Below are calculated volume per atom and band gap for 7 crystals of space group P-4m2 that contain selenium. Method: PBE+D4, program: CP2K.

<table>
<tr><th>crystal</th><th>volume per atom (Å³)</th><th>band gap (eV)</th></tr>
<tr><td>Hg2TeSe</td><td>32.7</td><td>0.000</td></tr>
<tr><td>Hg2SeS</td><td>27.9</td><td>0.000</td></tr>
<tr><td>Cd2SeS</td><td>27.2</td><td>0.738</td></tr>
<tr><td>ZnCdSe2</td><td>25.8</td><td>0.779</td></tr>
<tr><td>Zn2TeSe</td><td>25.7</td><td>0.980</td></tr>
<tr><td>Mg2SeS</td><td>24.7</td><td>2.604</td></tr>
<tr><td>Zn2SeS</td><td>21.2</td><td>1.585</td></tr>
</table>

Hg2TeSe has the largest volume per atom in the table at 32.7 Å³, and Zn2SeS the smallest at 21.2 Å³. Band gap and volume per atom tend to move in opposite directions here. The crystals with a larger band gap mostly show a smaller volume per atom. This does not hold for Mg2SeS and Zn2SeS, though: the band gap of Mg2SeS is larger (2.604 eV compared with 1.585 eV), yet its volume per atom is larger than that of Zn2SeS (24.7 Å³ compared with 21.2 Å³). The 3 crystals that contain zinc have a mean volume per atom of 24.2 Å³, the others one of 28.1 Å³. Going down the group in Zn2SeS 21.2 Å³, Cd2SeS 27.2 Å³, Hg2SeS 27.9 Å³, the volume per atom rises at each step.

As usual with PBE+D4, the calculated band gaps tend to come out smaller than measured values.